## Table of change in volume per atom, substitution energy and distance to the site's neighbours for point defects in crystals that contain chlorine

For 9 point defects in crystals that contain chlorine, the change in volume per atom, substitution energy and distance to the site's neighbours were calculated with PET-MAD-S 1.6 using UPET, and the results are collected in the following table.

```
crystal	crystal structure	defect	change in volume (%)	substitution energy (eV)	mean distance to neighbours (Å)
CuCl	zinc blende	S-doped, cell of 32 atoms	-0.071	0.174	2.16
Mg2SnPCl3	P4/mmm	Sb-doped, cell of 28 atoms	0.031	1.419	2.70
Cu4BrCl3	P3m1	S-doped, cell of 32 atoms	0.099	0.260	2.17
K4BrCl3	R-3m	Ba-doped, +1% biaxial strain in the (0001) plane, cell of 32 atoms	0.361	-0.592	3.09
Mg2MoN2Cl	P-6m2	W-doped, cell of 24 atoms	0.422	0.145	2.20
Rb2SbCl6	Fm-3m	S-doped, cell of 36 atoms	0.553	1.563	2.31
Mg2AsCl	P3m1	Si-doped, −1.2% biaxial strain in the (0001) plane, cell of 36 atoms	0.624	2.651	2.57
K3BaSe2Cl	P4/mmm	Te-doped, cell of 28 atoms	2.095	2.518	3.34
NaLiAg2Cl4	Pmm2	Ca-doped, cell of 32 atoms	2.313	-1.472	2.75
```

The highest substitution energy in the table belongs to Si-doped Mg2AsCl (2.651 eV), while Ca-doped NaLiAg2Cl4 has the lowest (-1.472 eV). No clear connection between the change in volume per atom and the substitution energy can be seen among these crystals. All defects considered here are neutral. Their energies are given for atoms exchanged with the pure elements.